Lattice parameter a, bulk modulus and maximum zone-centre phonon frequency without LO shift of crystals of the CsCl type

The table below lists the lattice parameter a, bulk modulus and maximum zone-centre phonon frequency without LO shift of 7 crystals of the CsCl type, all calculated with PBE in VASP.

```
crystal  a (Å)  bulk modulus (GPa)  max. phonon at Γ, no LO shift (cm⁻¹)
RbCl     4.000                16.7                                 84.08
TaCu     3.121               187.1                                147.00
TiAg     3.284               109.9                                170.50
TiNi     3.011               157.5                                203.02
ScRu     3.213               142.5                                210.08
TiZn     3.146               113.2                                221.53
MgPd     3.184                93.7                                232.88
```

The highest bulk modulus belongs to TaCu (187.1 GPa). The lowest bulk modulus belongs to RbCl (16.7 GPa). Crystals with a higher bulk modulus mostly have a smaller lattice parameter a. The tendency does not hold everywhere. Compare TaCu and TiNi: the bulk modulus is 187.1 GPa for TaCu and 157.5 GPa for TiNi, while the lattice parameter a is 3.121 Å for TaCu and 3.011 Å for TiNi, so the lattice parameter a of TaCu is larger.